**Crystals that contain arsenic compared by density and mean nearest-neighbour distance**

This table gives the density and mean nearest-neighbour distance of 14 crystals that contain arsenic. The figures were calculated, using PBE within the unnamed code. The mean atomic mass in the table is not a calculated result. It follows directly from the chemical formula.

| crystal | structure | density (g/cm³) | mean atomic mass (u) | mean nearest-neighbour distance (Å) |
|---|---|---|---|---|
| Cs3K9In2As6 | Pm | 3.3 | 71 | 3.1458 |
| BaMnBiAs | I4/mmm | 6.8 | 119 | 2.9619 |
| BaCu2As2 | I4/mmm | 6.6 | 83 | 2.6724 |
| GaIn2As3 | Imm2 | 5.3 | 87 | 2.5548 |
| AlInAs2 | Pmn2_1 | 4.6 | 73 | 2.5198 |
| CuHgAs | P4/nmm | 9.8 | 113 | 2.4999 |
| Al2GaAs3 | Cm | 4.1 | 58 | 2.4779 |
| SbAs6P5 | Cm | 4.2 | 61 | 2.4372 |
| Al2GaInAs2P2 | R3m | 4.0 | 56 | 2.4309 |
| Ga3As2P | Cc | 4.8 | 65 | 2.4216 |
| Al3GaAs2P2 | R3m | 3.4 | 45 | 2.4093 |
| CrFeAs | P-62m | 7.8 | 61 | 2.3905 |
| Ga6As3PN2 | P31m | 5.2 | 59 | 2.1800 |
| Al2Ga3AsN4 | R3m | 4.8 | 39 | 1.9933 |

The mean nearest-neighbour distance and the mean atomic mass tend to rise together: a larger mean nearest-neighbour distance mostly goes with a higher mean atomic mass. The trend does not hold for Cs3K9In2As6 and CuHgAs. Although the mean nearest-neighbour distance of Cs3K9In2As6 is larger (3.1458 Å against 2.4999 Å), its mean atomic mass of 71 u is lower than the 113 u of CuHgAs. Al2GaAs3 also departs from the pattern when set against Ga3As2P: its mean nearest-neighbour distance is larger (2.4779 Å against 2.4216 Å), yet its mean atomic mass is lower (58 u against 65 u). Compare AlInAs2 and CuHgAs: their mean nearest-neighbour distances are almost equal, at 2.5198 Å and 2.4999 Å, whereas their mean atomic masses differ markedly, at 73 u and 113 u.